## Density of states near the Fermi level, surface energy and work function in films with (110) faces, computed values

For 8 films with (110) faces, density of states near the Fermi level, surface energy and work function were computed using PBE in VASP, and the results are collected below.

| crystal | crystal structure | film | DOS within 0.2 eV of the Fermi level (states/eV per atom) | surface energy (J/m²) | work function (eV) |
|---|---|---|---|---|---|
| AlCo(110) | CsCl type | 6.0 Å | 0.88 | 2.18 | 4.791 |
| TaW2Mo2(110) | I4/mmm | 9.0 Å | 0.75 | 2.98 | 4.606 |
| Nb3Al8(110) | C2/m | 10.6 Å | 0.57 | 1.84 | 4.202 |
| Sc2CN(110) | P4/mmm | 6.9 Å | 0.53 | 1.20 | 4.143 |
| Al5Ni3Cu2(110) | P4/mmm | 6.2 Å | 0.48 | 1.36 | 4.688 |
| TiSi2(110) | Cmcm | 10.3 Å | 0.46 | 1.85 | 3.374 |
| HfN(110) | rock salt | 11.3 Å | 0.45 | 2.66 | 3.654 |
| MoSi2(110) | I4/mmm | 11.4 Å | 0.39 | 2.16 | 4.167 |

The surface energy ranges from 1.20 J/m² for Sc2CN(110) to 2.98 J/m² for TaW2Mo2(110). The surface energy and the density of states near the Fermi level do not follow each other in any clear way here. The surface energy hardly separates AlCo(110) (2.18 J/m²) from MoSi2(110) (2.16 J/m²), yet the density of states near the Fermi level does: 0.88 states/eV per atom against 0.39 states/eV per atom.